### Maximum shift of a host atom and outward shift of the neighbours for a set of point defects in crystals that contain scandium

Below are maximum shift of a host atom and outward shift of the neighbours for 9 point defects in crystals that contain scandium, as obtained from calculations with PBEsol in VASP 6.6.1.

```
crystal        crystal structure                                       defect  max. shift of a host atom (Å)  mean outward shift of neighbours (Å)
Sc3C2F                     P-3m1                  F vacancy, cell of 23 atoms                          0.015                                -0.002
Sc2ZnAl                  Heusler          Zn-on-Al antisite, cell of 32 atoms                          0.034                                -0.034
ScInN2                      R-3m          In-on-Sc antisite, cell of 28 atoms                          0.050                                 0.044
ScBC                    P6_3/mmc                  B vacancy, cell of 23 atoms                          0.083                                 0.066
Sc4AlInN6                     Cm   Sc vacancy (site 1 of 4), cell of 35 atoms                          0.162                                 0.117
Sc3Al2N5                    C2/m   Sc vacancy (site 1 of 2), cell of 29 atoms                          0.185                                 0.102
Y3Sc2InN6                     Pm   Sc vacancy (site 1 of 2), cell of 23 atoms                          0.191                                 0.170
Sr3Sc2Cu2S2O5             I4/mmm  Sr vacancy (12-fold site), cell of 27 atoms                          0.217                                 0.101
Sc4Te3Se3                     C2   Se vacancy (site 1 of 2), cell of 29 atoms                          0.888                                 0.517
```

The data show a tendency for outward shift of the neighbours to increase with maximum shift of a host atom: entries with a larger maximum shift of a host atom mostly have a larger outward shift of the neighbours. The tendency does not hold for the Sr vacancy in Sr3Sc2Cu2S2O5 compared with the Sc vacancy in Sc4AlInN6. With maximum shift of a host atom values of 0.217 Å and 0.162 Å, their outward shifts of the neighbours are 0.101 Å and 0.117 Å, so the outward shift of the neighbours of the Sr vacancy in Sr3Sc2Cu2S2O5 is smaller.